This table collects calculated elastic constant C44, minimum direct gap, shear modulus and density for 9 crystals that contain tungsten. All values come from GFN1-xTB calculations carried out in tblite.

| crystal | structure | C44 (GPa) | minimum direct gap (eV) | shear modulus (GPa) | density (g/cm³) |
|---|---|---|---|---|---|
| W2Mo2SeS7 | P3m1 | 9.1 | 1.27 | 30.25 | 6.826 |
| W2Mo2TeS7 | P3m1 | 12.4 | 0.72 | 36.70 | 7.251 |
| HfW3S8 | P-6m2 | 10.1 | 0.50 | 28.32 | 7.548 |
| WS2 | P6_3/mmc | 12.4 | 2.15 | 36.82 | 8.037 |
| WS2 | R3m | 14.5 | 2.16 | 38.60 | 8.101 |
| WMoSe4 | P-6m2 | 10.2 | 1.28 | 29.63 | 8.520 |
| HfW3Se4S4 | P-6m2 | 10.9 | 0.58 | 28.98 | 8.610 |
| WSeS | P6_3mc | 15.0 | 2.08 | 39.60 | 9.188 |
| WSe2 | P6_3/mmc | 17.5 | 1.97 | 40.05 | 10.037 |

Of the crystals listed, WSe2 has the highest shear modulus, at 40.05 GPa, and HfW3S8 the lowest, at 28.32 GPa. A higher elastic constant C44 generally goes with a higher shear modulus in this table, with some exceptions. The tendency does not hold for HfW3Se4S4 and W2Mo2SeS7. With an elastic constant C44 of 10.9 GPa, HfW3Se4S4 exceeds W2Mo2SeS7 (9.1 GPa), while its shear modulus of 28.98 GPa is lower than the 30.25 GPa of W2Mo2SeS7.